Below are 12 crystals of space group R3m. Their minimum direct gaps were calculated using rSCAN as implemented in VASP 6.6.1. All structures were relaxed with r2SCAN before these calculations. The mean atomic mass column is derived from the formula and is not a result of the runs.

```
crystal,minimum direct gap (eV),mean atomic mass (u)
AlBN2,4.630,16
ScAlN2,3.557,25
SiC,3.553,20
Si3Ge,1.436,39
Ti2Si3C5,1.290,24
InBN2,1.168,38
Al5SbAs2P2,1.136,47
Si3Ge5,0.840,56
Al7Sb3P4,0.769,48
Zn2CdHgTe4,0.616,119
Zn2CdHgSe4,0.486,95
GaInAsP,0.417,73
```

At the top end, AlBN2 reaches a minimum direct gap of 4.630 eV, and at the bottom end GaInAsP has 0.417 eV. In most cases a crystal with a higher mean atomic mass has a smaller minimum direct gap. One exception is Zn2CdHgTe4, whose mean atomic mass of 119 u is higher than the 73 u of GaInAsP, whilst its minimum direct gap, 0.616 eV, is larger than 0.417 eV. Splitting the table, the 3 crystals that contain nitrogen give a mean minimum direct gap of 3.118 eV, the remainder 1.171 eV.